We calculate the change in volume per atom, distance to the site's neighbours, substitution energy and density of states near the Fermi level of 12 point defects in crystals that contain cadmium with PBEsol, using VASP 6.6.1, and collect the results in the table below.

| crystal | crystal structure | defect | change in volume (%) | mean distance to neighbours (Å) | substitution energy (eV) | DOS within 0.4 eV of the Fermi level (states/eV per atom) |
|---|---|---|---|---|---|---|
| SrCd | CsCl type | Ba-doped, cell of 32 atoms | 0.81 | 3.50 | 0.0 | 0.72 |
| SrGa2CdPd | Cmme | Au-doped, cell of 30 atoms | −0.91 | 2.90 | −0.5 | 0.51 |
| CdCO | I2_12_12_1 | B-doped, cell of 24 atoms | −0.30 | 1.41 | −2.3 | 0.17 |
| CdPt3 | Cu3Au type | In-doped, cell of 32 atoms | 0.14 | 2.81 | −0.7 | 0.80 |
| Li6Tl5Cd | P3m1 | Zn-doped, cell of 36 atoms | −1.80 | 3.08 | 0.4 | 0.32 |
| CdSiTeC | P3m1 | Al-doped, cell of 36 atoms | 0.21 | 1.90 | −0.6 | 0.26 |
| Li6ZnCd | R-3m | Mn-doped, cell of 32 atoms | −1.52 | 2.90 | 1.0 | 0.46 |
| Nb2Cd3P4 | P-43m | Mg-doped, cell of 36 atoms | −0.20 | 2.49 | −0.8 | 0.56 |
| Li2CdSiGe2 | R3m | Pb-doped, cell of 24 atoms | 5.53 | 3.06 | 1.9 | 0.27 |
| Cd3Se2S | P-3m1 | Sb-doped, cell of 24 atoms | 2.83 | 2.87 | 1.9 | 0.26 |
| CdSnB4 | Pmmm | Al-doped, cell of 24 atoms | −2.20 | 2.59 | −0.8 | 0.27 |
| CdO | rock salt | Al-doped, cell of 32 atoms | −1.60 | 2.00 | −3.8 | 0.04 |

The data show a broad trend in which the distance to the site's neighbours is larger where the substitution energy is higher. Compared with Ba-doped SrCd, Sb-doped Cd3Se2S has a higher substitution energy (1.9 eV against 0.0 eV) but a smaller distance to the site's neighbours (2.87 Å against 3.50 Å), contrary to the trend. The mean substitution energy is 1.1 eV among the 3 crystals that contain lithium and −0.8 eV among the others.

The defect energies describe neutral defects, with atoms exchanged with the pure elements.